The table gives mean nearest-neighbour distance and lattice parameter c of 11 crystals of space group I-42m that contain germanium. These are calculated values, obtained with LDA in SIESTA 5.4.2. Note on the mass column: it is taken from the formula and was not calculated.

```
crystal     mean atomic mass (u)  mean nearest-neighbour distance (Å)  c (Å)
In4GeBi2Te                   135                               2.7146  13.02
In4GeSb2Te                   113                               2.6853  12.80
CdAg2GeTe4                   114                               2.6793  12.49
In4GeP2Te                     90                               2.6000  12.22
CdCu2GeTe4                   103                               2.5834  11.86
CdAu2GeSe4                   112                               2.4948  11.74
CdCu2GeSe4                    79                               2.4171  11.01
ZnCu2GeSe4                    73                               2.3894  11.08
Si7Ge                         34                               2.3542  10.91
Cu2HgGeS4                     66                               2.2927  10.37
CaAg2GeO4                     49                               1.9562   9.71
```

The trend is positive. Crystals whose lattice parameter c is larger usually show a larger mean nearest-neighbour distance. The trend fails for ZnCu2GeSe4 and CdCu2GeSe4. Of the two, ZnCu2GeSe4 has the larger lattice parameter c, at 11.08 Å against 11.01 Å. Yet its mean nearest-neighbour distance of 2.3894 Å is smaller than the 2.4171 Å of CdCu2GeSe4. In4GeBi2Te has the largest lattice parameter c in the table, at 13.02 Å. CaAg2GeO4 has the smallest, at 9.71 Å.